Calculated values of the lattice parameters a are presented for 9 crystals of space group P3m1 that contain antimony. The calculations were carried out with SIESTA at the RPBE level. The mean atomic mass is not a calculated quantity but follows directly from the chemical formula.

```
crystal	mean atomic mass (u)	a (Å)
GaIn2Sb3	110.77	4.67
In2SbAs	106.58	4.59
In2SbP	95.59	4.51
In3SbAsP	95.35	4.49
AlGa3Sb4	90.40	4.46
GaB2Sb3	76.10	3.99
Ga2SbP	73.05	4.21
Al2SbP	51.67	4.17
B2SbP	43.59	3.50
```

Values of the lattice parameter a range from 3.50 Å for B2SbP to 4.67 Å for GaIn2Sb3. On the whole, the data show a positive tendency, with a larger lattice parameter a mostly found alongside a higher mean atomic mass. One exception is GaB2Sb3 relative to Ga2SbP. The mean atomic mass is 76.10 u for GaB2Sb3 and 73.05 u for Ga2SbP, but the lattice parameter a of GaB2Sb3, 3.99 Å, is smaller than the 4.21 Å of Ga2SbP. The lattice parameter a grows consistently through B2SbP 3.50 Å, Al2SbP 4.17 Å, Ga2SbP 4.21 Å, In2SbP 4.51 Å, a sequence in which only one element changes, down a single group.